## Calculated formation energy and volume per atom for crystals of space group I4/mmm that contain sulfur

For 13 crystals of space group I4/mmm that contain sulfur, the table reports the formation energy and volume per atom, computed at the PBEsol level in VASP. Unlike the other columns, the mean atomic mass is obtained from the formula alone.

```
crystal      formation energy (eV/atom)  mean atomic mass (u)  volume per atom (Å³)
Sn3SeS2                           -0.45                    83                24.486
SrLi2Nb2S7                        -1.12                    43                19.562
Ge3Te2S                           -0.09                    84                23.621
Zr2Pb3S7                          -0.87                    86                24.477
ScCu2PS2                          -0.54                    45                17.807
Sn2Pb2SeS3                        -0.49                   103                25.441
YCu2PS2                           -0.54                    52                19.863
Lu2CuS4                           -1.24                    77                18.778
Ga2TeS2                           -0.10                    66                19.075
SnPb4S5                           -0.53                   111                25.274
Sr2Fe2S2OF2                       -2.08                    45                15.283
Cd3SeS2                           -0.50                    80                20.686
LaCu2PS2                          -0.46                    60                21.868
```

Sn2Pb2SeS3 shows the largest volume per atom in the set, 25.441 Å³, while Sr2Fe2S2OF2 shows the smallest, 15.283 Å³. A larger volume per atom goes, for most of the crystals, with a higher mean atomic mass. The tendency does not hold for YCu2PS2 and Lu2CuS4. Although the volume per atom of YCu2PS2 is larger (19.863 Å³ compared with 18.778 Å³), its mean atomic mass, 52 u, is lower than that of Lu2CuS4, 77 u.